The table lists minimum direct gaps for 8 crystals that contain tellurium, calculated with PW91 in PySCF 2.15.1. All crystal structures had been relaxed with PBE before these calculations. The mean atomic mass is not a calculated result but follows from the formula.

```
crystal     structure  mean atomic mass (u)  minimum direct gap (eV)
Pb5Te4Se       I4/mmm                 162.5                      0.5
Pb5Te4S        I4/mmm                 157.8                      0.5
Pb6Te3Se2S       C2/m                 151.3                      0.6
SnPbTe2        P4/mmm                 145.3                      0.1
CaPbTe2        P4/mmm                 125.6                      1.1
Ge2SnTe3           Cm                 107.8                      0.3
Cd3TeSeS         Imm2                  96.0                      0.4
Ge2SnTe2S          Cm                  91.9                      0.6
```

- No consistent trend links mean atomic mass and minimum direct gap in these data.
- If the table is split, the 3 crystals that contain tin come to a mean minimum direct gap of 0.3 eV, the rest to 0.6 eV.
- The minimum direct gap ranges from 0.1 eV for SnPbTe2 to 1.1 eV for CaPbTe2.